Band gap, effective hole mass and effective electron mass of crystals of space group R-3m

Calculations with PBE in CP2K 2026.2 provided the band gap, effective hole mass and effective electron mass of the 14 crystals of space group R-3m in the table. All crystal structures were relaxed beforehand with PBEsol. The column of mean atomic masses follows from the formulas and requires no calculation of the crystals.

| crystal | band gap (eV) | hole mass (mₑ) | electron mass (mₑ) | mean atomic mass (u) |
|---|---|---|---|---|
| Na4TlBrCl4 | 3.5 | 4.3 | 1.1 | 51.80 |
| LiCoO2 | 1.1 | 3.8 | 1.6 | 24.47 |
| MgO | 4.0 | 1.6 | 0.4 | 20.15 |
| Mg6ZnO7 | 3.5 | 1.5 | 0.4 | 23.09 |
| Cs4MnAs2Cl12 | 1.8 | 1.4 | 0.5 | 61.15 |
| SrCa3O4 | 3.5 | 0.8 | 0.5 | 33.98 |
| Zr4HfO10 | 3.5 | 0.7 | 0.9 | 46.89 |
| La4HfTi3O14 | 3.0 | 0.7 | 1.0 | 50.08 |
| Sc2Al2InN5 | 1.4 | 0.7 | 0.5 | 32.87 |
| Sc2AlInN4 | 1.4 | 0.7 | 0.5 | 35.97 |
| Y2ScGaN4 | 0.6 | 0.6 | 0.3 | 43.56 |
| Y4InN5 | 0.7 | 0.5 | 0.3 | 54.05 |
| Y3In2N5 | 0.9 | 0.4 | 0.3 | 56.64 |
| HfGe5N8 | 0.9 | 0.4 | 0.2 | 46.69 |

Grouping the table by whether the crystals contain nitrogen gives a mean effective hole mass of 0.6 mₑ for those 6 crystals and 1.8 mₑ for the others. The band gap tends to increase with the effective hole mass: crystals whose effective hole mass is larger mostly have a larger band gap. One deviation concerns LiCoO2 and Zr4HfO10: with 3.8 mₑ against 0.7 mₑ, LiCoO2 has the larger effective hole mass, yet its band gap, 1.1 eV, is smaller than the 3.5 eV of Zr4HfO10.